Outward shift of the neighbours, maximum gap near the Fermi level, maximum shift of a host atom and defect formation energy across point defects in crystals that contain sulfur

This covers 13 point defects in crystals that contain sulfur. For each one the table gives outward shift of the neighbours, maximum gap near the Fermi level, maximum shift of a host atom and defect formation energy, calculated with PBE+D3(BJ) in VASP.

```
crystal    crystal structure                                                                               defect  mean outward shift of neighbours (Å)  max. gap near the Fermi level (eV)  max. shift of a host atom (Å)  defect formation energy (eV)
Ga8Se7S                   P1                                           Ga vacancy (site 7 of 8), cell of 31 atoms                                 −0.28                               0.860                           1.24                           2.3
SnS2               CdI2 type                                                         Sn vacancy, cell of 26 atoms                                 −0.02                               0.382                           0.76                           4.5
ZrSnSeS3                P3m1                                            S vacancy (site 3 of 3), cell of 23 atoms                                  0.01                               0.451                           0.70                           1.8
Sn4Se3S5                  Pm                                            S vacancy (site 5 of 5), cell of 23 atoms                                  0.02                               0.389                           0.68                           1.7
Hf2TiS6                P-3m1                                            S vacancy (site 2 of 3), cell of 35 atoms                                  0.27                               0.358                           0.27                           2.6
W3MoSe4S4                 Cm                                           Se vacancy (site 4 of 4), cell of 23 atoms                                 −0.07                               0.384                           0.11                           2.9
ZrSnS4                 P-3m1                                                   S-on-Sn antisite, cell of 24 atoms                                 −0.10                               0.802                           0.10                           2.8
MoS2                     R3m  S vacancy (site 1 of 2), +1.5% biaxial strain in the (0001) plane, cell of 35 atoms                                 −0.01                               0.266                           0.08                           1.8
HfSnSe3S                P3m1                                                  Se-on-Sn antisite, cell of 24 atoms                                 −0.02                               0.247                           0.04                           1.8
Sn2Se3S                 P3m1                                     S-on-Se antisite (site 1 of 3), cell of 24 atoms                                 −0.02                               0.610                           0.03                          −0.3
ZrHfS4                  P2/m                                                  Zr-on-Hf antisite, cell of 24 atoms                                  0.02                               0.690                           0.02                           0.1
WMo3S8                  Pmm2                                     W-on-Mo antisite (site 1 of 3), cell of 24 atoms                                  0.00                               0.799                           0.01                           0.2
WMoS4                  P-3m1                                                   W-on-Mo antisite, cell of 48 atoms                                  0.00                               0.793                           0.00                           0.2
```

Crystals with a higher defect formation energy mostly have a larger maximum shift of a host atom as well. It's a tendency, not a rule. Compare the S-on-Sn antisite in ZrSnS4 with the S vacancy in ZrSnSeS3. The S-on-Sn antisite in ZrSnS4 has a higher defect formation energy (2.8 eV against 1.8 eV). Its maximum shift of a host atom, though, is smaller: 0.10 Å against 0.70 Å. The 4 crystals that contain molybdenum have a mean maximum shift of a host atom of 0.05 Å. The others average 0.43 Å. The defects are neutral. Their energies are for atoms exchanged with the pure elements.